All 11 crystals that contain niobium in the table were run with PBEsol in the unnamed code, and the columns give Poisson's ratio, elastic constant C33 and shear modulus.

| crystal | structure | Poisson's ratio | C33 (GPa) | shear modulus (GPa) |
|---|---|---|---|---|
| NbCo6W | P-6m2 | 0.284 | 549.41 | 146.31 |
| Nb2CoNi2Si4 | P3m1 | 0.355 | 260.90 | 56.95 |
| NbAs | NiAs type | 0.326 | 256.71 | 64.31 |
| TaNb2 | I4/mmm | 0.386 | 281.12 | 47.30 |
| HfTaNbRu3 | P4mm | 0.350 | 302.81 | 80.07 |
| Ta6Nb | R-3 | 0.355 | 299.08 | 65.45 |
| NbAl10W | P312 | 0.204 | 261.77 | 89.98 |
| TaNb4CN4 | P3m1 | 0.241 | 816.73 | 207.35 |
| NbPt8 | I4/mmm | 0.343 | 381.99 | 99.45 |
| Ta2NbN3 | P-6 | 0.252 | 682.58 | 188.95 |
| TaNbC2 | P-4m2 | 0.351 | 318.04 | 75.30 |

For NbAs the elastic constant C33 is 256.71 GPa, the lowest in the set, whereas TaNb4CN4 reaches 816.73 GPa, the highest. In general, a higher elastic constant C33 comes with a higher shear modulus in this table. TaNb2 goes against this: its elastic constant C33 is higher than that of NbAs (281.12 GPa against 256.71 GPa), yet its shear modulus is lower, 47.30 GPa against 64.31 GPa. Another case that goes against the trend is Ta6Nb versus NbAl10W. Ta6Nb has the higher elastic constant C33 (299.08 GPa against 261.77 GPa), yet its shear modulus of 65.45 GPa is lower than the 89.98 GPa of NbAl10W.